On the elastic constant C12 and maximum atomic spin moment of crystals with the Heusler structure

In the table that follows, 17 crystals with the Heusler structure are listed together with their elastic constant C12 and maximum atomic spin moment. These values were not measured but calculated, with PBEsol in VASP.

```
crystal  C12 (GPa)  max. spin moment of an atom (μB)
Ti2VPt      128.85                              0.82
CrGaCo2     205.74                              1.54
TaRuGe2     177.54                              0.53
Zn2RhRu     184.67                              0.54
Co2NiGe     219.57                              0.94
Fe2CoRh     182.60                              2.93
VFe2Si      254.11                              0.44
CrBe2Co     147.06                              2.13
NiAg2Ru     173.61                              1.55
VNi2Sn      184.98                              0.59
MnNi2Si     203.13                              3.21
TiCo2Sn     146.00                              1.01
VAlCo2      164.84                              0.87
FeNi2Sb     169.29                              2.75
Fe2ReSi     279.98                              1.19
MnGaNi2     176.98                              3.28
MnNi2Ge     184.66                              3.31
```

No clear relation between the maximum atomic spin moment and the elastic constant C12 appeared in this table. The maximum atomic spin moment ranged from 0.44 μB for VFe2Si to 3.31 μB for MnNi2Ge.